Formation energy and lattice parameter a, computed for crystals of space group P6/mmm that contain carbon

Calculations with PBE+U in VASP gave the formation energy and lattice parameter a of 16 crystals of space group P6/mmm that contain carbon shown in the table.

```
crystal      formation energy (eV/atom)  a (Å)
Gd3Ni13C2                         −0.25  5.004
Sm3GdCo14C6                       −0.07  5.019
LaGd2Ni13C2                       −0.23  5.034
GdCo4C                            −0.13  5.036
GdNi4C                            −0.23  5.039
GdFeCo3C                          −0.16  5.075
GdFe4C                            −0.09  5.097
EuNi4C                            −0.06  5.139
EuCo4C                             0.07  5.141
EuFeCo3C                           0.04  5.166
Eu3Co11C4                          0.08  5.186
Gd2ErRh13C2                       −0.27  5.315
GdRh4C                            −0.25  5.364
GdHo3Ir14C6                       −0.01  5.396
GdHoPd8C2                         −0.23  5.466
PrEuPt8C2                         −0.25  5.552
```

The values of lattice parameter a give no clear indication of formation energy here. The 4 crystals that contain nickel have a mean lattice parameter a of 5.054 Å. For the others, the mean is 5.234 Å. The largest value of lattice parameter a belongs to PrEuPt8C2 (5.552 Å), the smallest to Gd3Ni13C2 (5.004 Å).